Using the unnamed code, the density of states near the Fermi level, volume per atom, formation energy and density of 12 crystals of space group Pmmm that contain silver were calculated with r2SCAN. The results are set out in the table below.

| crystal | DOS within 0.2 eV of the Fermi level (states/eV per atom) | volume per atom (Å³) | formation energy (eV/atom) | density (g/cm³) |
|---|---|---|---|---|
| CuAgAuSn | 0.3 | 17.356 | 0.0564 | 11.65 |
| In2CuAg | 0.3 | 18.813 | 0.0910 | 8.85 |
| Ag3Pt | 0.3 | 16.656 | -0.0185 | 12.93 |
| ZnAgPt2 | 0.3 | 15.225 | -0.2851 | 15.36 |
| CuAgPdSn | 0.3 | 16.231 | -0.1181 | 10.14 |
| NiCuAgSn | 0.4 | 14.950 | 0.0780 | 9.69 |
| NiAgPd4Sn2 | 0.4 | 15.838 | -0.3004 | 10.87 |
| AgPtW3Mo3 | 0.6 | 15.630 | 0.2500 | 15.17 |
| CoCuAgSn | 0.6 | 14.759 | 0.2777 | 9.82 |
| Nb3AgPtW3 | 0.9 | 16.673 | 0.1080 | 14.11 |
| NiAgW2 | 1.0 | 14.701 | 0.5384 | 15.09 |
| CuAgRu2 | 1.1 | 14.147 | 0.5471 | 10.96 |

Crystals with a larger volume per atom mostly have a lower density of states near the Fermi level. An exception is Nb3AgPtW3: its volume per atom is larger than that of ZnAgPt2 (16.673 Å³ against 15.225 Å³), yet its density of states near the Fermi level is higher (0.9 states/eV per atom against 0.3 states/eV per atom). The volume per atom ranges from 14.147 Å³ for CuAgRu2 to 18.813 Å³ for In2CuAg.